Crystals that contain copper compared by density of states near the Fermi level and Fermi velocity

Calculated values only: density of states near the Fermi level and Fermi velocity of 16 crystals that contain copper, obtained with VASP 6.6.1 at the optB86b-vdW level. Geometries come from an earlier relaxation with PBEsol. The column for mean atomic mass is taken from the formula of each crystal.

| crystal | DOS within 0.2 eV of the Fermi level (states/eV per atom) | mean atomic mass (u) | mean Fermi velocity (×10⁵ m/s) |
|---|---|---|---|
| CuAuSn2 (P-3m1) | 0.33 | 124.48 | 11.5 |
| Al2CuAg (Pmmm) | 0.25 | 56.34 | 11.1 |
| In2Cu (C2/m) | 0.33 | 97.73 | 10.6 |
| In2CuAg (Pmmm) | 0.30 | 100.26 | 10.5 |
| NiCu (WC type) | 0.84 | 61.12 | 3.4 |
| TiCuRu2 (P4/mmm) | 1.13 | 78.39 | 3.3 |
| CuAgRu2 (Pmmm) | 1.26 | 93.39 | 3.3 |
| AlCoCu (half-Heusler) | 0.83 | 49.82 | 3.1 |
| CoCu (WC type) | 1.05 | 61.24 | 3.0 |
| CuO (P4_2/mmc) | 0.56 | 39.77 | 2.9 |
| TiCu (Pmma) | 1.06 | 55.71 | 2.9 |
| Ti2CuRu (P4/mmm) | 0.97 | 65.09 | 2.6 |
| Ti2CuIr (P4/mmm) | 0.91 | 87.88 | 2.1 |
| NiCuRu (Imm2) | 1.48 | 74.44 | 2.1 |
| Ti2CuRh (P4/mmm) | 1.18 | 65.55 | 2.0 |
| ZrTiCu2 (Amm2) | 1.18 | 66.55 | 1.9 |

Crystals with a higher density of states near the Fermi level mostly have a lower Fermi velocity, though not in every case. Compare CuAgRu2 with Ti2CuIr. The density of states near the Fermi level of CuAgRu2 is 1.26 states/eV per atom, that of Ti2CuIr 0.91 states/eV per atom, and yet the Fermi velocity of CuAgRu2 (3.3 ×10⁵ m/s) is higher than that of Ti2CuIr (2.1 ×10⁵ m/s).